**Crystals of four elements: calculated degree of spin polarisation near the Fermi level and maximum atomic spin moment**

For 13 crystals of four elements, the degree of spin polarisation near the Fermi level and maximum atomic spin moment were calculated with WC using Quantum ESPRESSO 7.5, and the values are given below. The structures used here had been relaxed beforehand with PBEsol.

| crystal | structure | degree of spin polarisation (%) | max. spin moment of an atom (μB) |
|---|---|---|---|
| HfCoIrSi2 | Cmme | 3.9 | 0.12 |
| La2AlRuO6 | I4/m | 85.2 | 0.53 |
| AlRuBi2O6 | R-3 | 92.9 | 0.57 |
| KVCuN2 | P-4m2 | 45.2 | 0.69 |
| Li2NbOsO6 | R-3 | 46.8 | 0.82 |
| V2RuBiO6 | R3 | 6.6 | 1.01 |
| Rb2KVF6 | Fm-3m | 100.0 | 1.49 |
| CoPtIrRu | P4mm | 29.7 | 1.55 |
| Ca3VAs2C | P-6m2 | 22.8 | 1.55 |
| FeCuTeSe | R3m | 24.4 | 2.60 |
| InFe2Co4Si | R-3m | 29.1 | 2.79 |
| MnCoPdPt | P4mm | 59.5 | 3.65 |
| BaCaMn2Bi4 | P4mm | 15.3 | 3.71 |

For BaCaMn2Bi4 a maximum atomic spin moment of 3.71 μB was obtained, the largest in the set, and for HfCoIrSi2 one of 0.12 μB, the smallest. In this set, the maximum atomic spin moment and the degree of spin polarisation near the Fermi level appear to be unrelated. Among the crystals, 4 contain oxygen. Their mean maximum atomic spin moment is 0.73 μB, against 2.02 μB for the remainder.